In the table that follows, each of 8 crystals that contain zinc is listed with its mean nearest-neighbour distance, band gap and Young's modulus, as calculated in the unnamed code with r2SCAN.

<table>
<tr><th>crystal</th><th>mean nearest-neighbour distance (Å)</th><th>band gap (eV)</th><th>Young's modulus (GPa)</th></tr>
<tr><td>ZnNi2Si (Heusler)</td><td>2.44</td><td>0.0</td><td>145.87</td></tr>
<tr><td>Zn2CdCo6Si3 (Cmmm)</td><td>2.38</td><td>0.0</td><td>253.13</td></tr>
<tr><td>Zn5CdTe6 (P3m1)</td><td>2.66</td><td>1.5</td><td>57.26</td></tr>
<tr><td>Mg3ZnSe4 (P-43m)</td><td>2.51</td><td>2.8</td><td>52.71</td></tr>
<tr><td>Zn3Si2GeP6 (C2)</td><td>2.30</td><td>0.9</td><td>142.54</td></tr>
<tr><td>ZnCdCu2O4 (P4/mmm)</td><td>2.19</td><td>0.0</td><td>122.77</td></tr>
<tr><td>TiZnNi2 (Heusler)</td><td>2.52</td><td>0.0</td><td>155.04</td></tr>
<tr><td>Zn3Au (Cu3Au type)</td><td>2.76</td><td>0.0</td><td>67.96</td></tr>
</table>

There is a general tendency for the band gap to be smaller in crystals whose Young's modulus is higher, even if not every pair follows it. A case that runs against it is Zn3Si2GeP6, whose Young's modulus of 142.54 GPa exceeds the 67.96 GPa of Zn3Au, while its band gap of 0.9 eV is larger than the value for Zn3Au, 0.0 eV. Averaging the Young's modulus over the 3 crystals that contain silicon gives 180.51 GPa, compared with 91.15 GPa for the rest.